This table gives the maximum atomic spin moment, density of states near the Fermi level and degree of spin polarisation near the Fermi level of 11 crystals that contain cobalt. The values are results of calculations with r2SCAN+rVV10 in the unnamed code. A prior relaxation with PBEsol provided the crystal structures. The mean atomic mass depends only on the formula. It is therefore not an outcome of the calculations.

```
crystal	structure	max. spin moment of an atom (μB)	DOS within 0.2 eV of the Fermi level (states/eV per atom)	degree of spin polarisation (%)	mean atomic mass (u)
MnCo2Si	Heusler	3.1	0.276	99.5	50.22
GdCo5	P6/mmm	6.8	1.189	77.5	75.32
Co2Ni2Cu	R-3m	1.9	0.895	70.1	59.76
Co2Cu	P2/m	2.0	0.659	59.6	60.47
CoPdSi	Amm2	1.4	0.403	48.5	64.48
Co3Au3Sn2	R-3m	2.0	0.520	48.0	125.64
AlCoCu2	R-3m	2.0	0.475	36.3	53.25
BaCo2As2	I4/mmm	0.4	0.752	33.0	81.01
Li4In2CoAu	R3m	1.8	0.391	24.5	64.16
CoAgMo6	Pm-3	1.8	0.804	14.5	92.81
CoNiRu	P2_1/m	1.8	1.038	12.1	72.90
```

A trend is visible. Crystals with a larger maximum atomic spin moment mostly show a higher degree of spin polarisation near the Fermi level. Compare CoNiRu and BaCo2As2. The maximum atomic spin moment of CoNiRu is larger, at 1.8 μB against 0.4 μB. Yet its degree of spin polarisation near the Fermi level is lower: 12.1 % against 33.0 %. At the top of the range lies GdCo5, with a maximum atomic spin moment of 6.8 μB. At the bottom lies BaCo2As2, with 0.4 μB.